Computed Young's modulus, effective electron mass and bulk modulus across a set of crystals that contain arsenic

Listed here are 10 crystals that contain arsenic together with their Young's modulus, effective electron mass and bulk modulus, which were obtained from r2SCAN calculations in the unnamed code.

```
crystal        structure  Young's modulus (GPa)  electron mass (mₑ)  bulk modulus (GPa)
Al4AsP3             Amm2                 125.66                0.31                  87
Al4As3P             Amm2                 116.97                0.30                  79
Al2Ga2SbAs2P          P2                 108.76                0.14                  71
Ga4SbAs2P          P-42m                 111.70                0.06                  69
AlGaInAs3         P6_3mc                  95.65                0.06                  67
Cd2SiGeAs4           I-4                  84.07                0.05                  65
Al2In2BiAs3           Pm                  79.99                0.04                  58
MgSiSbAs      I2_12_12_1                  69.32                0.19                  55
Sr2ZnAsP          Cmc2_1                  73.78                0.18                  49
AsNO          I2_12_12_1                  74.66                0.49                  46
```

With 125.66 GPa, Al4AsP3 shows the highest Young's modulus in the table, while the lowest Young's modulus, 69.32 GPa, belongs to MgSiSbAs. There is a general tendency for the Young's modulus to be higher where the bulk modulus is higher.

This does not hold for MgSiSbAs compared with AsNO. With a higher bulk modulus, 55 GPa versus 46 GPa, MgSiSbAs nonetheless has a lower Young's modulus, 69.32 GPa versus 74.66 GPa. The 5 crystals that contain phosphorus have a mean Young's modulus of 107.37 GPa, compared with 80.74 GPa for the rest.

These calculations do not establish that all of the crystals can be made, and some of them exist only on paper.